## Calculated volume per atom and elastic constant C11 of crystals that contain selenium

UPET 0.3.1 calculations with PET-OMAD-S supplied the volume per atom and elastic constant C11 of the 15 crystals that contain selenium tabulated below.

\begin{tabular}{lrrr}
\hline
crystal & structure & volume per atom (Å³) & C11 (GPa) \\
\hline
Zn2SeS & R3m & 20.750 & 118.1 \\
Zn4CdSeS4 & R3m & 20.826 & 105.5 \\
MgGeTeSe & P4/mmm & 23.295 & 98.1 \\
ZnCd2HgSe2S2 & R3m & 25.083 & 85.2 \\
Zn2InAuSe4 & I-42m & 24.627 & 75.6 \\
TaNbCu6Se8 & P-42m & 21.836 & 75.4 \\
Au2Se & Pn-3m & 27.689 & 74.7 \\
HgSnTeSe & R3m & 26.392 & 74.5 \\
GaCuSiSe4 & I-4 & 22.581 & 67.0 \\
Hg4Te2SeS & R3m & 30.749 & 65.0 \\
Cu2Se & Pn-3m & 22.618 & 53.1 \\
LiIn2AgSe4 & I-4 & 26.543 & 51.5 \\
MgScSe2I & I-4m2 & 28.846 & 50.6 \\
Na3SbSe4 & I-43m & 25.377 & 35.6 \\
CsInSe2 & I4/mcm & 32.185 & 34.7 \\
\hline
\end{tabular}

In most cases, a crystal whose volume per atom is larger has a lower elastic constant C11. Compared with GaCuSiSe4, ZnCd2HgSe2S2 has a larger volume per atom, 25.083 Å³ against 22.581 Å³. Even so, its elastic constant C11 of 85.2 GPa is higher than that of GaCuSiSe4, 67.0 GPa. Also at odds with the tendency is Au2Se relative to Cu2Se. Its volume per atom (27.689 Å³) is larger than that of Cu2Se (22.618 Å³), and still its elastic constant C11 (74.7 GPa) is higher than the value for Cu2Se (53.1 GPa).